# Crystals of space group C222: density, Young's modulus, transverse speed of sound and maximum zone-centre phonon frequency without LO shift

For 12 crystals of space group C222, we calculate the density, Young's modulus, transverse speed of sound and maximum zone-centre phonon frequency without LO shift with PET-OMAD-S, running the calculations in UPET, and collect the results in the table below.

```
crystal     density (g/cm³)  Young's modulus (GPa)  transverse speed of sound (km/s)  max. phonon at Γ, no LO shift (cm⁻¹)
Ta2NbGe6              10.38                  257.6                              3.19                                255.06
HfW2Si6                9.39                  304.8                              3.64                                411.56
HfTa2Si6               8.86                  281.7                              3.62                                384.65
W2MoSi6                8.78                  334.3                              3.92                                410.84
WMo2Si6                7.58                  331.0                              4.21                                408.78
HfMo2Si6               7.09                  292.0                              4.10                                407.40
Hf2TiSi6               6.96                  208.6                              3.47                                361.62
HfNb2Si6               6.63                  266.2                              4.07                                372.34
TiNb2Si6               5.22                  269.4                              4.63                                383.51
NbV2Si6                5.10                  308.1                              5.02                                424.07
TiV2Si6                4.56                  291.5                              5.17                                414.78
AlGa2In3P6             4.25                   88.9                              2.85                                408.23
```

Where the maximum zone-centre phonon frequency without LO shift is higher, the Young's modulus tends to be higher too. Compare TiV2Si6 with WMo2Si6. The maximum zone-centre phonon frequency without LO shift is higher for TiV2Si6, 414.78 cm⁻¹ against 408.78 cm⁻¹, and still the Young's modulus of TiV2Si6 is lower: 291.5 GPa against 331.0 GPa. NbV2Si6 has the highest maximum zone-centre phonon frequency without LO shift in the table, 424.07 cm⁻¹, while Ta2NbGe6 has the lowest, 255.06 cm⁻¹. With a maximum zone-centre phonon frequency without LO shift of 410.84 cm⁻¹ against 408.23 cm⁻¹, W2MoSi6 and AlGa2In3P6 look alike, yet their Young's moduli differ clearly: 334.3 GPa for W2MoSi6, 88.9 GPa for AlGa2In3P6.